Calculated values of Debye temperature and shear modulus are given for 10 crystals that contain germanium. The calculations used MACE-MPA-0 in MACE 0.3.16.

| crystal | structure | elastic Debye temperature (K) | shear modulus (GPa) |
|---|---|---|---|
| NbSi2GeO8 | Pm | 817.1 | 139 |
| Si3GeSnC5 | C222_1 | 705.5 | 111 |
| Hf2GeSnO8 | Immm | 501.6 | 94 |
| In2SiGeO7 | Cm | 450.4 | 52 |
| NiIrGe | Amm2 | 274.5 | 50 |
| Ni2PdRuGe4 | Pm | 322.5 | 48 |
| Ge7Sn | Cm | 302.2 | 37 |
| Ti2Co3Si3Ge | Amm2 | 351.9 | 37 |
| Si4Ge3SnPb3C5 | Pm | 259.6 | 27 |
| Ge2SnPb | Pmm2 | 128.1 | 9 |

The Debye temperature and the shear modulus broadly move together: crystals with a higher Debye temperature generally have a higher shear modulus. For Ti2Co3Si3Ge and NiIrGe the order is different: Ti2Co3Si3Ge has the higher Debye temperature (351.9 K versus 274.5 K), while its shear modulus (37 GPa) is lower than that of NiIrGe (50 GPa).